Table of band gap and formation energy for crystals of space group Cmc2_1

The data cover 12 crystals of space group Cmc2_1. Their band gap and formation energy were computed in Quantum ESPRESSO at the PBEsol level.

```
crystal      band gap (eV)  formation energy (eV/atom)
Hf3N2O3               3.27                     -2.7708
YGa2N3                2.45                     -0.9307
BaSnPbO4              2.67                     -1.8571
In2BN3                0.97                     -0.2781
MgZnCdO3              0.93                     -1.7085
AlGaInN3              1.37                     -0.6799
Li2La2Si2Pb           0.00                     -0.5277
Ti3N2O3               1.77                     -2.4225
Ti2SN2                1.35                     -1.3103
HfGeTe4               0.17                     -0.4611
Zr3N2O3               2.78                     -2.6808
Cd3TeS2               0.89                     -0.5273
```

The band gap mostly falls as the formation energy rises. Crystals with a higher formation energy usually show a smaller band gap. In2BN3 and Li2La2Si2Pb go against this tendency. In2BN3 has the higher formation energy of the two (-0.2781 eV/atom against -0.5277 eV/atom). Yet its band gap is larger (0.97 eV against 0.00 eV). Consider the series Ti3N2O3 1.77 eV, Zr3N2O3 2.78 eV, Hf3N2O3 3.27 eV. One element moves down its group, and the band gap rises at every step.